Calculated defect formation energy and maximum shift of a host atom for point defects in crystals that contain copper

Here are 9 point defects in crystals that contain copper with their defect formation energy and maximum shift of a host atom. The values come from SevenNet-0 calculations run in SevenNet.

```
crystal    crystal structure                                                                                    defect  defect formation energy (eV)  max. shift of a host atom (Å)
HfTiCuSb3               Pmm2                                                          H interstitial, cell of 25 atoms                         −0.42                          0.121
Al5Cu                   Cmmm                                                Al vacancy (site 3 of 3), cell of 35 atoms                          0.26                          0.484
NiCu                    R-3m                                                          H interstitial, cell of 33 atoms                         −0.03                          0.066
InCuO2              P6_3/mmc                                                         In interstitial, cell of 33 atoms                          1.12                          0.496
LuZnCuAs2               P3m1                                                         Cu interstitial, cell of 31 atoms                          0.66                          0.147
Cu2SeO                 P-4m2                                                         Se interstitial, cell of 33 atoms                          0.69                          1.904
LaCu2                 P6/mmm                                                              Cu vacancy, cell of 35 atoms                          0.32                          0.074
Cu3Pd                 P4/mmm  Pd-on-Cu antisite (site 2 of 2), −2% biaxial strain in the (001) plane, cell of 32 atoms                          0.15                          0.070
Al3CuPt                P-3m1                                                         Cu interstitial, cell of 31 atoms                          0.02                          0.071
```

Of all the crystals here, the H interstitial in HfTiCuSb3 has the lowest defect formation energy, −0.42 eV, and the In interstitial in InCuO2 the highest, 1.12 eV. There is a rough trend. A higher defect formation energy usually comes with a larger maximum shift of a host atom. Compare the Pd-on-Cu antisite in Cu3Pd and the H interstitial in HfTiCuSb3: the Pd-on-Cu antisite in Cu3Pd has a defect formation energy of 0.15 eV and the H interstitial in HfTiCuSb3 one of −0.42 eV, so the Pd-on-Cu antisite in Cu3Pd has the higher defect formation energy. Its maximum shift of a host atom is smaller, though: 0.070 Å for the Pd-on-Cu antisite in Cu3Pd, 0.121 Å for the H interstitial in HfTiCuSb3. Note on the defects: they are neutral, and atoms are exchanged with the pure elements in the energies.